Calculated lattice parameter a and density for crystals of space group P-3m1 that contain phosphorus

For 10 crystals of space group P-3m1 that contain phosphorus we calculated the lattice parameter a and density with LDA in VASP 6.6.1, and the results are gathered in the table below. Note on the columns: the mean atomic mass follows from the formula alone and does not depend on the calculations.

| crystal | mean atomic mass (u) | a (Å) | density (g/cm³) |
|---|---|---|---|
| SrMg2P2 | 40 | 4.2420 | 2.974 |
| NaAg2Au2P4 | 84 | 4.0642 | 7.014 |
| NaCu2Au2P4 | 74 | 3.9945 | 6.730 |
| NaNi2Au2P4 | 73 | 3.9451 | 7.259 |
| GaIn2AsP2 | 73 | 3.7824 | 6.245 |
| AlIn2AsP2 | 66 | 3.7605 | 5.674 |
| MgBe2P2 | 21 | 3.6011 | 2.516 |
| Ge2P2Te | 67 | 3.5770 | 5.051 |
| Ta2NbP3 | 91 | 3.5304 | 9.723 |
| In2BAsP2 | 63 | 3.1081 | 6.131 |

Knowing the mean atomic mass of a crystal here does not tell you much about its lattice parameter a, since the two are not related in any obvious way. Averaged over the 3 crystals that contain sodium, the lattice parameter a is 4.0013 Å, compared with 3.6574 Å for the rest. SrMg2P2 shows the largest lattice parameter a in this set, 4.2420 Å, and In2BAsP2 the smallest, 3.1081 Å.